# On the ionisation energy, electron affinity and minimum direct gap of films that contain magnesium

Using VASP 6.6.1 with r2SCAN+rVV10, the ionisation energy, electron affinity and minimum direct gap were computed for 10 films that contain magnesium. The table below summarises the results. Relaxation of the crystal structures had been carried out beforehand with PBEsol.

| crystal | crystal structure | film | ionisation energy (eV) | electron affinity (eV) | minimum direct gap (eV) |
|---|---|---|---|---|---|
| MgSnN2(11-20) | R3m | 5.1 Å | 5.1 | 4.78 | 0.5 |
| CaMgSi(010) | – | 9 Å, Mg at the surface | 3.4 | 2.98 | 0.6 |
| LiMgN(101) | P4_2/mmc | 11.5 Å | 3.4 | 1.81 | 1.6 |
| MgHg4Te5(100) | I-4m2 | 4.6 Å | 5.3 | 3.73 | 1.6 |
| MgZn4S5(100) | I-4 | 17.1 Å | 6.3 | 4.21 | 2.1 |
| MgCd2Te3(010) | Imm2 | 6.9 Å | 5.8 | 3.65 | 2.2 |
| Mg3Zn5Sn2O10(11-20) | – | 8 Å, Sn at the surface | 5.6 | 3.43 | 2.3 |
| Mg5TeS4(100) | I-4m2 | 6.2 Å | 5.2 | 2.88 | 2.3 |
| MgO(110) | rock salt | 17.9 Å | 4.9 | 2.23 | 2.6 |
| MgZnO2(001) | I4_1/amd | 10.6 Å | 4.7 | 2.72 | 3.4 |

Crystals with a larger electron affinity tended to have a higher ionisation energy as well. Compared with MgCd2Te3(010), MgSnN2(11-20) had a larger electron affinity, 4.78 eV against 3.65 eV, and yet a lower ionisation energy, 5.1 eV against 5.8 eV, contrary to the tendency.